# Computed Fermi velocity and density of states near the Fermi level for a set of crystals of the NiAs type

We report the Fermi velocity and density of states near the Fermi level of 12 crystals of the NiAs type, calculated at the LDA (VWN) level with FLEUR. The calculations employ structures relaxed in advance with PBE.

| crystal | mean Fermi velocity (×10⁵ m/s) | DOS within 0.2 eV of the Fermi level (states/eV per atom) |
|---|---|---|
| WN | 8.007 | 0.403 |
| IrSn | 7.509 | 0.406 |
| PdSb | 7.593 | 0.475 |
| PtSb | 7.495 | 0.480 |
| MoN | 6.871 | 0.485 |
| PtBi | 8.408 | 0.506 |
| NiSb | 5.956 | 0.551 |
| VP | 2.351 | 0.656 |
| CrTe | 3.607 | 0.667 |
| RhBi | 6.198 | 0.680 |
| FeSb | 2.891 | 1.007 |
| FeS | 2.534 | 1.104 |

The density of states near the Fermi level is highest for FeS, at 1.104 states/eV per atom, and lowest for WN, at 0.403 states/eV per atom. The Fermi velocity and the density of states near the Fermi level broadly move in opposite directions: where the former is higher, the latter is usually lower.

PtBi and IrSn run counter to this tendency. The Fermi velocity of PtBi (8.408 ×10⁵ m/s) exceeds that of IrSn (7.509 ×10⁵ m/s), whereas the density of states near the Fermi level of PtBi (0.506 states/eV per atom) is higher than that of IrSn (0.406 states/eV per atom). For NiSb 0.551 states/eV per atom, PdSb 0.475 states/eV per atom, PtSb 0.480 states/eV per atom, where one element moves down its group while the rest of the composition is unchanged, the density of states near the Fermi level rises at some steps and falls at others.